For 8 crystals of the CsCl type that contain nickel, the Poisson's ratio, bulk modulus and lattice parameter a were calculated in MACE with MACE-MPA-0, and the table collects the results.

| crystal | Poisson's ratio | bulk modulus (GPa) | a (Å) |
|---|---|---|---|
| NiSi | 0.453 | 168.3 | 2.8131 |
| BeNi | 0.276 | 168.3 | 2.6185 |
| TiNi | 0.427 | 138.7 | 3.0166 |
| AlNi | 0.320 | 171.0 | 2.8846 |
| MnNi | 0.315 | 159.3 | 2.9339 |
| InNi | 0.360 | 117.8 | 3.1482 |
| GaNi | 0.394 | 154.4 | 2.9179 |
| ZnNi | 0.374 | 139.1 | 2.8902 |

The bulk modulus ranged from 117.8 GPa for InNi to 171.0 GPa for AlNi. Where the bulk modulus was higher, the lattice parameter a was usually smaller. MnNi and ZnNi went against this. MnNi had the higher bulk modulus, 159.3 GPa against 139.1 GPa, but its lattice parameter a, 2.9339 Å, was larger than the 2.8902 Å of ZnNi. In the series AlNi 171.0 GPa, GaNi 154.4 GPa, InNi 117.8 GPa, where one element moved down its group, the bulk modulus fell at each step.